**Summary of computed band gaps for crystals of space group P3m1**

We calculated the band gaps of 15 crystals of space group P3m1 with HSE06 as implemented in PySCF 2.15.1, and the values are collected in the table. Structural relaxation had been carried out beforehand with PBEsol, and those structures were used without change. The mean atomic mass in the table was obtained from the chemical formula and was not a result of the calculations.

| crystal | band gap (eV) | mean atomic mass (u) |
|---|---|---|
| Ag2PbAsI | 0.8 | 125 |
| Hg4SeS3 | 0.0 | 122 |
| Zn2CdTe3 | 1.7 | 104 |
| AlGa2InSb4 | 0.2 | 96 |
| AlIn3As4 | 0.7 | 84 |
| AlIn2As3 | 0.9 | 80 |
| AlIn3AsP3 | 1.3 | 67 |
| Al4Sb2AsP | 0.9 | 57 |
| AlIn2N3 | 1.3 | 50 |
| YScInN3 | 2.2 | 48 |
| LiInS2 | 1.5 | 46 |
| ScGaP2 | 1.6 | 44 |
| YAlN2 | 3.0 | 36 |
| Al2InN3 | 2.3 | 35 |
| AlBPN | 2.1 | 21 |

When the crystals were compared pairwise, the one with the higher mean atomic mass usually had the smaller band gap. An exception was Zn2CdTe3, whose mean atomic mass of 104 u exceeded the 57 u of Al4Sb2AsP, while its band gap of 1.7 eV was larger than the 0.9 eV of Al4Sb2AsP. Averaged over the 5 crystals that contain nitrogen, the band gap was 2.2 eV, whereas the average over the rest was 1.0 eV.